**Computed onset of strong absorption, median optical transition energy, refractive index at 193 nm and reflectance at 589 nm for crystals that contain fluorine**

The onset of strong absorption, median optical transition energy, refractive index at 193 nm and reflectance at 589 nm shown here for 10 crystals that contain fluorine come from r2SCAN (shifted to the evGW0@r2SCAN gap) calculations run in VASP 6.6.1.

```
crystal             structure  onset of absorption above 10 per μm (eV)  median optical transition energy (eV)  refractive index at 193 nm  reflectance at 589 nm (%)
NaCdF3       cubic perovskite                                      8.57                                   16.3                        1.41                          2
KCdF3        cubic perovskite                                      8.92                                   18.1                        1.46                          3
RbCdF3       cubic perovskite                                      8.79                                   18.6                        1.50                          3
Sc2In2P3F3                 C2                                      2.44                                    4.6                        1.50                         28
Sc2In2N3F3                 C2                                      3.78                                    7.1                        2.07                         15
VTlF8                    Amm2                                      6.28                                   10.1                        2.31                          6
TaTlF8                   Amm2                                      6.60                                   13.9                        1.80                          5
Sc2In2As3F3                C2                                      1.93                                    3.6                        1.38                         35
NbTlF8                   Amm2                                      6.62                                   13.0                        1.87                          5
CsCdF3       cubic perovskite                                      8.61                                   16.8                        1.59                          4
```

For this set, the reflectance at 589 nm and the refractive index at 193 nm look largely unrelated. At 2.31, the refractive index at 193 nm of VTlF8 is the highest refractive index at 193 nm here. The lowest refractive index at 193 nm is that of Sc2In2As3F3, at 1.38.